**Crystals that contain oxygen: calculated birefringence and longitudinal speed of sound**

What follows is a table of 9 crystals that contain oxygen together with their birefringence and longitudinal speed of sound, each value calculated with r2SCAN in the unnamed plane-wave code.

```
crystal,structure,"birefringence, extraordinary less ordinary index",longitudinal speed of sound (km/s)
KClO3,R3m,-0.118,3.7
GaPO4,I-4,0.010,4.1
LaClO,P4/nmm,-0.059,4.8
NaLiNb2O6,R3,-0.076,5.7
SiO2,P3_121,0.009,6.0
MgZnO2,P3m1,-0.026,6.8
KTaO3,cubic perovskite,0.000,7.5
MgGeO3,R-3,-0.081,8.2
Al3GaO6,R-3,-0.073,9.2
```

Of the crystals in the table, Al3GaO6 has the highest longitudinal speed of sound, at 9.2 km/s, and KClO3 the lowest longitudinal speed of sound, at 3.7 km/s. In this table, longitudinal speed of sound and birefringence show no clear relation to each other.